## A table of density of states near the Fermi level and surface energy for films that contain titanium

I ran r2SCAN calculations in VASP for 17 films that contain titanium, and the table below gives the density of states near the Fermi level and surface energy that came out of them.

```
crystal,crystal structure,film,DOS within 0.2 eV of the Fermi level (states/eV per atom),surface energy (J/m²)
TiTaSi2(11-20),R-3m,7.1 Å,0.702,1.93
HfTiMo2Si4(100),C2/m,6.3 Å,0.599,2.26
Ti6NO(10-11),P-31c,8.0 Å,0.899,2.41
Ti2AlO5(001),Cmcm,14.5 Å,0.523,1.64
Ti2CN(010),Cmmm,4.2 Å,0.382,1.74
TiAu4(101),I4/m,6.7 Å,0.666,1.51
Ti2SiGe(100),Pmn2_1,3.7 Å,0.702,1.77
ZrTi2CN2(110),I4/mmm,8.8 Å,0.285,1.21
Ti3Al2Mo(10-10),P-3m1,11.6 Å,0.648,2.41
LiTiO2(001),I4_1/amd,8.4 Å,0.227,0.98
TiNbAl2Ru(110),I4mm,6.5 Å,0.538,1.90
Ti3Sn(10-10),P6_3/mmc,10.1 Å,1.353,1.66
TiAl(100),P4/nmm,9.8 Å,0.875,1.80
TiC(001),rock salt,6.4 Å,0.169,1.83
ZrTiSi4(010),P-1,5.0 Å,0.404,1.57
TiMo2S4(010),C2/m,6.3 Å,0.800,1.04
Hf3Ti2C5(010),Immm,4.5 Å,0.188,1.88
```

In this set of crystals, knowing the surface energy tells you little about the density of states near the Fermi level. Although the surface energy of TiAl(100) (1.80 J/m²) is close to that of TiC(001) (1.83 J/m²), the two crystals are quite far apart in density of states near the Fermi level, with 0.875 states/eV per atom against 0.169 states/eV per atom.